Lattice parameter c and Fermi velocity results for crystals with the wurtzite structure

This record gives calculated lattice parameter c and Fermi velocity for 7 crystals with the wurtzite structure. The calculations were run in the unnamed code with PBEsol. The mean atomic mass column was taken from the formula, not from the calculations.

\begin{tabular}{lrrr}
\hline
crystal & c (Å) & mean atomic mass (u) & mean Fermi velocity (×10⁵ m/s) \\
\hline
InS & 8.1323 & 73 & 4.2 \\
NbN & 5.9730 & 53 & 3.3 \\
LuSe & 8.2339 & 127 & 2.5 \\
WP & 8.1420 & 107 & 4.5 \\
GaSn & 7.8737 & 94 & 8.9 \\
MnO & 5.3160 & 35 & 1.7 \\
WC & 5.9734 & 98 & 3.4 \\
\hline
\end{tabular}

The lattice parameter c was largest for LuSe (8.2339 Å) and smallest for MnO (5.3160 Å). In most cases, the crystals with the higher mean atomic mass also showed the larger lattice parameter c. The trend did not hold for WC compared with InS. Although WC had the higher mean atomic mass (98 u versus 73 u), its lattice parameter c (5.9734 Å) was smaller than that of InS (8.1323 Å).